Density of states near the Fermi level, distance to the site's neighbours and change in volume per atom of point defects in crystals that contain sulfur

The density of states near the Fermi level, distance to the site's neighbours and change in volume per atom shown for these 9 point defects in crystals that contain sulfur come from PBE+D3(BJ) calculations run in VASP.

```
crystal      crystal structure                                           defect  DOS within 0.4 eV of the Fermi level (states/eV per atom)  mean distance to neighbours (Å)  change in volume (%)
TaSeS                     P3m1                                           25% As                                                       0.73                           2.7800                -1.253
Zr2TeS3                   P3m1  16.7% P, +3% biaxial strain in the (0001) plane                                                       0.52                           2.5692                -4.044
TaMoTeS3                  P3m1                        P-doped, cell of 24 atoms                                                       0.41                           2.4728                -0.445
Sc2CuSeS3                P-6m2                       As-doped, cell of 28 atoms                                                       0.40                           2.7765                -1.352
NbSnSeS3                  P3m1                       Ta-doped, cell of 24 atoms                                                       0.37                           2.4977                 0.262
Pt4Te3Se3S2               P3m1                       As-doped, cell of 36 atoms                                                       0.30                           2.4857                -1.030
Pt5Se8S2                 P-3m1                                         12.5% Sb                                                       0.28                           2.6309                 1.546
TaSnSe2S2                 P3m1                                         5.56% Cl                                                       0.23                           2.7625                 0.966
ZrPdWS6                     Cm                       Cl-doped, cell of 27 atoms                                                       0.20                           2.5598                 1.104
```

In this table, the distance to the site's neighbours and the change in volume per atom show no clear relation.